Poisson's ratio, shear modulus, bulk modulus and Debye temperature of crystals of space group Cmcm

This table gives Poisson's ratio, shear modulus, bulk modulus and Debye temperature for 8 crystals of space group Cmcm. The values are not measured. They were calculated with PBEsol, using the unnamed plane-wave code.

\begin{tabular}{lrrrr}
\hline
crystal & Poisson's ratio & shear modulus (GPa) & bulk modulus (GPa) & elastic Debye temperature (K) \\
\hline
YBiSeO2 & 0.3196 & 35 & 84.9 & 272.18 \\
ScZnCu & 0.3131 & 44 & 102.0 & 354.36 \\
KAg2I3 & 0.3102 & 6 & 13.7 & 111.50 \\
RbAg2I3 & 0.2992 & 6 & 12.8 & 107.81 \\
CsAg2I3 & 0.2965 & 5 & 11.4 & 99.53 \\
NaMgF3 & 0.2803 & 33 & 64.7 & 485.97 \\
Zr3Te2Se & 0.2475 & 67 & 110.8 & 349.63 \\
Zr3AlN & 0.2331 & 93 & 143.5 & 499.96 \\
\hline
\end{tabular}

Crystals with a higher bulk modulus mostly have a higher shear modulus as well. This is a tendency, not a strict rule.